Electron affinity and band gap of films that contain aluminium

The table lists 15 films that contain aluminium. For each crystal it gives the electron affinity and band gap. All values were calculated with LDA in SIESTA. The geometry of each crystal was first relaxed with PBEsol.

```
crystal	crystal structure	film	electron affinity (eV)	band gap (eV)
InAlN2(100)	Pna2_1	5.7 Å	4.31	1.37
Al3Ga2As3P2(010)	Cm	7.9 Å	4.31	1.12
Ga3AlN4(010)	Cm	4.7 Å	4.28	1.49
AlGa4InAs6(010)	Cm	18.2 Å	4.27	0.83
Al2SbAs(11-20)	R3m	8.4 Å	4.27	0.85
AlBAsN(11-20)	R3m	9.8 Å	4.18	0.70
AlGa2In2P5(11-20)	R3m	7.9 Å	4.18	1.23
AlGaInAs3(100)	Imm2	8.2 Å	4.14	0.96
AlBN2(010)	Cm	4.1 Å	3.95	1.17
Al2InSbAs2(100)	Imm2	4.2 Å	3.86	1.47
Al2GaIn2As5(010)	Cm	4.1 Å	3.71	1.71
AlH3(010)	Pnnm	11.0 Å	3.67	2.53
AlPO4(001)	P2_1	13.4 Å	3.48	4.58
YAlO3(100)	Pnma	10.7 Å	3.03	3.56
Li3Al2GaO6(100)	C2/m	13.0 Å	2.90	2.43
```

The band gap mostly falls as the electron affinity grows. A few crystals may break this pattern. InAlN2(100) and AlBAsN(11-20) go against this tendency. InAlN2(100) has the larger electron affinity, 4.31 eV against 4.18 eV. Yet its band gap is larger, 1.37 eV against 0.70 eV. The 3 crystals that contain oxygen have a mean electron affinity of 3.14 eV. The remaining crystals average 4.09 eV.